Using VASP at the r2SCAN+rVV10 level, we obtain the band gaps for 15 crystals of space group Cc. The table below summarizes them. The geometries rest on PBEsol, with which we relax each crystal before the calculations reported here. The calculations do not produce the mean atomic mass. We obtain it from the formula.

```
crystal   mean atomic mass (u)  band gap (eV)
SiGeN2O                   28.9            4.4
Cd2PbS3                   88.0            2.2
ScAlGaN3                  30.6            3.6
Cd3TeSeS                  96.0            1.0
Cd4GeS6                   65.0            1.9
YAlGaN3                   37.9            2.8
ScInO3                    41.6            3.0
Cd4SnS6                   69.2            1.6
AlGa2P3                   43.2            1.8
Cu2SnS3                   57.0            0.0
AlGaSbN3                  43.4            1.7
TiSiN2O                   24.0            2.8
Al2S3                     30.0            3.4
Cd4SiS6                   60.9            2.0
GaAgSeS                   72.2            1.0
```

The band gap spans a range from 0.0 eV for Cu2SnS3 to 4.4 eV for SiGeN2O. The mean atomic mass and the band gap largely run against each other: where the mean atomic mass is higher, the band gap is usually smaller. Compare Cd2PbS3 with Cu2SnS3. The mean atomic mass of Cd2PbS3 is higher (88.0 u against 57.0 u), while its band gap is larger (2.2 eV against 0.0 eV). We see a steady fall in the band gap when a single element moves down its group: Cd4SiS6 2.0 eV, Cd4GeS6 1.9 eV, Cd4SnS6 1.6 eV. A mean band gap of 3.4 eV characterizes the 3 crystals that contain oxygen, compared with 1.9 eV for the others.